### Calculated work function and density of states near the Fermi level for a set of films with (010) faces that contain silicon

Using PBEsol within SIESTA 5.4.2, we calculated the work function and density of states near the Fermi level of 7 films with (010) faces that contain silicon. The results are collected in the table. The crystal structures were relaxed beforehand with r2SCAN.

```
crystal           crystal structure    film  work function (eV)  DOS within 0.2 eV of the Fermi level (states/eV per atom)
Zr3Ru2MoSi3(010)               Amm2   5.9 Å                3.66                                                      0.893
CoNiSi2(010)                 Pmc2_1   5.8 Å                4.11                                                      0.763
W3MoSi8(010)                   Cmmm  11.7 Å                4.42                                                      0.424
ZrHfCo4Si4(010)                C2/m   3.7 Å                4.55                                                      0.946
W2MoSi5Ge(010)                   Cm   4.6 Å                4.60                                                      0.588
NiPdSi2(010)                 Pmn2_1  10.7 Å                4.68                                                      0.326
PdPtSi2(010)                 Pmn2_1  16.6 Å                4.84                                                      0.366
```

The work function generally runs counter to the density of states near the Fermi level, being smaller in crystals whose density of states near the Fermi level is higher. One departure from the trend concerns ZrHfCo4Si4(010) and CoNiSi2(010): the density of states near the Fermi level of ZrHfCo4Si4(010) is higher (0.946 states/eV per atom versus 0.763 states/eV per atom), yet its work function (4.55 eV) is larger than that of CoNiSi2(010) (4.11 eV). Among the crystals considered, PdPtSi2(010) has the largest work function (4.84 eV), while Zr3Ru2MoSi3(010) has the smallest (3.66 eV).